# Calculated longitudinal speed of sound and lattice parameter a of crystals with the Heusler structure

The table lists the longitudinal speed of sound and lattice parameter a of 8 crystals with the Heusler structure. All values were calculated with MACE-MPA-0 in MACE.

```
crystal  longitudinal speed of sound (km/s)   a (Å)
Al2CoCu                               6.403  5.7912
VAlFe2                                7.660  5.7258
TaAlFe2                               6.373  5.9137
TaAl2Ni                               4.588  6.1041
MnCo2Si                               6.641  5.6058
Ac2ZnSn                               2.545  8.0469
Li2LaSn                               4.388  7.0026
NbAlFe2                               7.372  5.9254
```

For longitudinal speed of sound, VAlFe2 stands at the top with 7.660 km/s. Ac2ZnSn stands at the bottom with 2.545 km/s. A trend links the two properties. When the lattice parameter a is larger, the longitudinal speed of sound is usually lower. NbAlFe2 and Al2CoCu go against this trend. The lattice parameter a of NbAlFe2 is larger (5.9254 Å against 5.7912 Å). Yet its longitudinal speed of sound is higher: 7.372 km/s against 6.403 km/s. Consider VAlFe2 7.660 km/s, NbAlFe2 7.372 km/s, TaAlFe2 6.373 km/s. Here one element is replaced by the next one down its group. Each step lowers the longitudinal speed of sound. On average, the longitudinal speed of sound is 7.135 km/s for the 3 crystals that contain iron. For the rest, it is 4.913 km/s.